The table below lists the minimum direct gap and ionisation energy of 13 films that contain aluminium, calculated with HSE06@PBE in GPAW 26.7.0. The geometries used here were obtained from an earlier relaxation with PBEsol.

```
crystal           crystal structure    film  minimum direct gap (eV)  ionisation energy (eV)
Al2O3(100)                     C2/m  11.5 Å                      6.4                    8.29
LiAlO2(001)                P4_12_12   6.3 Å                      5.5                    7.67
NbAlO4(001)                    C2/m  18.5 Å                      5.4                    8.14
Al2InAsP2(11-20)               P3m1   4.0 Å                      2.8                    6.14
AlP(10-10)                 wurtzite  13.4 Å                      2.7                    6.16
AlAgSe2(110)                  I-42d  10.4 Å                      2.7                    6.50
GaAlP2(110)                   I-42d   7.7 Å                      2.4                    6.03
AlGaSe3(010)                     Cm   7.6 Å                      1.8                    5.91
AlSb(11-20)                wurtzite   8.7 Å                      1.8                    5.34
Al3Ga2InAs6(010)                 Cm  18.3 Å                      1.7                    5.48
Al4GaP5(100)                    I-4   8.6 Å                      1.6                    5.95
AlIn2N3(010)                   Imm2   5.1 Å                      1.6                    5.47
Al3Ga2P4N(010)                   Cm   5.6 Å                      1.5                    6.08
```

At 6.4 eV, the minimum direct gap of Al2O3(100) is the largest in the set. At the other end, Al3Ga2P4N(010) has a minimum direct gap of 1.5 eV. On the whole, the minimum direct gap tends to rise with the ionisation energy. Al3Ga2P4N(010) and AlSb(11-20) go against this tendency. Al3Ga2P4N(010) has the higher ionisation energy (6.08 eV against 5.34 eV), yet its minimum direct gap is smaller (1.5 eV against 1.8 eV).